Calculations with PBE+rVV10L, carried out in VASP 6.6.1, yielded the electron affinity, ionisation energy and band gap of the 7 films with (100) faces shown in the table. Before the present calculations, all structures had been relaxed using PBEsol.

| crystal | crystal structure | film | electron affinity (eV) | ionisation energy (eV) | band gap (eV) |
|---|---|---|---|---|---|
| KMgBi(100) | – | 7 Å, K at the surface | 3.316 | 3.6 | 0.3 |
| KMg3Tl2Bi3(100) | – | 7 Å, Tl at the surface | 4.186 | 4.4 | 0.2 |
| AlGa2SbAs2(100) | Imm2 | 8.3 Å | 4.080 | 4.8 | 0.7 |
| Ga3SbAs2(100) | Imm2 | 8.3 Å | 3.989 | 4.8 | 0.8 |
| AlGaInAs3(100) | Imm2 | 8.2 Å | 4.065 | 5.0 | 0.9 |
| LiInO2(100) | I4_1/amd | 8.7 Å | 3.622 | 5.5 | 1.9 |
| Ca2SnO4(100) | Pbam | 8.6 Å | 4.062 | 5.6 | 1.6 |

The largest band gap in the table is found for LiInO2(100) (1.9 eV), the smallest for KMg3Tl2Bi3(100) (0.2 eV). A general tendency is observed for the band gap and the ionisation energy to rise together. The tendency is not followed by KMgBi(100) and KMg3Tl2Bi3(100). Although the band gap of KMgBi(100) is larger (0.3 eV against 0.2 eV), its ionisation energy is lower than that of KMg3Tl2Bi3(100) (3.6 eV against 4.4 eV).